The band gap and effective electron mass given here for 8 crystals that contain aluminium were calculated, with PBEsol as the method and Quantum ESPRESSO as the code.

```
crystal	band gap (eV)	electron mass (mₑ)
MgTiAlInN4 (P3m1)	0.4	0.79
LiTiAlPd (F-43m)	0.9	2.14
YScAl2N4 (Fmmm)	0.7	0.37
Al4P3N (P-43m)	0.4	0.22
Sc3Al4GaN8 (Cm)	3.1	0.34
CsAlSiO4 (Pnc2)	3.8	0.44
Al3In2As2P3 (R3m)	1.3	0.35
AlGa3P4 (P-43m)	1.5	0.31
```

In this table, the effective electron mass and the band gap show no clear relation.